**Crystals of four elements: maximum zone-centre phonon frequency without LO shift, elastic constant C33 and bulk modulus**

The table below lists the maximum zone-centre phonon frequency without LO shift, elastic constant C33 and bulk modulus of 19 crystals of four elements, all calculated with PET-OMat-S in UPET.

| crystal | structure | max. phonon at Γ, no LO shift (cm⁻¹) | C33 (GPa) | bulk modulus (GPa) |
|---|---|---|---|---|
| Na2Re2AsP | P4mm | 327 | 65.69 | 59.49 |
| GaInBiSb | R3m | 173 | 66.63 | 34.66 |
| GaInBiAs | R3m | 222 | 83.36 | 40.74 |
| Mg3Zn5SeS7 | P3m1 | 383 | 112.14 | 60.82 |
| BeGeAsP | R3m | 532 | 152.78 | 71.86 |
| Be5Hg2TeS6 | R3m | 629 | 164.80 | 66.45 |
| Pt2Ir2SiGe | P3m1 | 351 | 176.83 | 186.78 |
| CuAgIrRu | P4mm | 237 | 208.93 | 172.41 |
| NbAlCuRh | P4mm | 309 | 210.02 | 166.68 |
| CoNiMoSi3 | R3m | 360 | 260.80 | 169.87 |
| Fe3Co4Ni2Ge3 | P-3m1 | 238 | 281.63 | 159.59 |
| Ti6CrAlC4 | P-6m2 | 673 | 332.56 | 180.96 |
| ZrHfAl3C4 | P-6m2 | 784 | 339.34 | 188.55 |
| Co3W3SiGe2 | P-62m | 392 | 345.61 | 235.36 |
| KScTi2O6 | P4/mmm | 814 | 372.52 | 173.89 |
| TiNbMoC2 | R3m | 625 | 381.49 | 225.12 |
| VMoSi2C4 | P3m1 | 796 | 397.57 | 202.33 |
| TaNbMoC2 | R3m | 628 | 426.51 | 265.33 |
| TiNbCN | I4_1md | 637 | 479.65 | 269.46 |

- Elastic constant C33 and maximum zone-centre phonon frequency without LO shift tend to move together here. The crystals with a higher elastic constant C33 mostly show a higher maximum zone-centre phonon frequency without LO shift.
- Compare Fe3Co4Ni2Ge3 and BeGeAsP: Fe3Co4Ni2Ge3 has an elastic constant C33 of 281.63 GPa and BeGeAsP one of 152.78 GPa, so Fe3Co4Ni2Ge3 has the higher elastic constant C33. Its maximum zone-centre phonon frequency without LO shift is lower, though: 238 cm⁻¹ for Fe3Co4Ni2Ge3, 532 cm⁻¹ for BeGeAsP.
- The same thing happens with CuAgIrRu and Mg3Zn5SeS7. With 208.93 GPa, CuAgIrRu has the higher elastic constant C33 (against 112.14 GPa for Mg3Zn5SeS7), but its maximum zone-centre phonon frequency without LO shift is lower: 237 cm⁻¹ against 383 cm⁻¹.
- For the 6 crystals that contain carbon, the maximum zone-centre phonon frequency without LO shift averages 690 cm⁻¹. The others average 382 cm⁻¹.
- With elastic constant C33 values of 339.34 GPa and 345.61 GPa, ZrHfAl3C4 and Co3W3SiGe2 are almost level. Their maximum zone-centre phonon frequency without LO shift is not, at 784 cm⁻¹ for ZrHfAl3C4 and 392 cm⁻¹ for Co3W3SiGe2.
- KScTi2O6 has the highest maximum zone-centre phonon frequency without LO shift in the table at 814 cm⁻¹, and GaInBiSb the lowest at 173 cm⁻¹.